### Calculated change in volume per atom and distance to the site's neighbours of point defects in crystals that contain gallium

The change in volume per atom and distance to the site's neighbours of 13 point defects in crystals that contain gallium are listed in the table below. All values were calculated with PBE in the unnamed code.

| crystal | crystal structure | defect | change in volume (%) | mean distance to neighbours (Å) |
|---|---|---|---|---|
| AlGaIn5N7 | R3m | As-doped, cell of 42 atoms | 3.18 | 2.502 |
| GaCuSeS | Cc | 12.5% Cd, +0.75% biaxial strain in the (001) plane | 2.74 | 2.596 |
| GaInSbAs | Pmm2 | Pb-doped, cell of 32 atoms | 2.54 | 2.900 |
| GaAlAs2 | R3m | Cd-doped, cell of 28 atoms | 1.49 | 2.620 |
| GaIn3As4 | R3m | Sb-doped, cell of 32 atoms | 1.34 | 2.736 |
| GaInSbP | P3m1 | 25% Si, +2% biaxial strain in the (0001) plane | 1.20 | 2.561 |
| AlGa2As2N | Pm | Mg-doped, cell of 24 atoms | 0.58 | 2.479 |
| Al2Ga4As3P3 | Cm | Si-doped, cell of 36 atoms | 0.51 | 2.409 |
| GaInAg2O4 | P-6m2 | 12.5% N | 0.34 | 2.069 |
| Al3GaInAs5 | R3m | Si-doped, cell of 40 atoms | 0.27 | 2.475 |
| AlGa5N6 | Cm | Si-doped, cell of 48 atoms | −0.03 | 1.793 |
| ScGaIn2O6 | R3 | Si-doped, cell of 40 atoms | −0.33 | 1.858 |
| GaInAsP | Cm | Zn-doped, cell of 36 atoms | −1.61 | 2.411 |

The largest change in volume per atom in the table is found for As-doped AlGaIn5N7 (3.18 %), and the smallest change in volume per atom for Zn-doped GaInAsP (−1.61 %). Crystals with a larger distance to the site's neighbours tend to have a larger change in volume per atom as well. Counter to the trend, Sb-doped GaIn3As4 shows a change in volume per atom of 1.34 %, which is smaller than the 3.18 % found for As-doped AlGaIn5N7, even though Sb-doped GaIn3As4 has the larger distance to the site's neighbours (2.736 Å against 2.502 Å).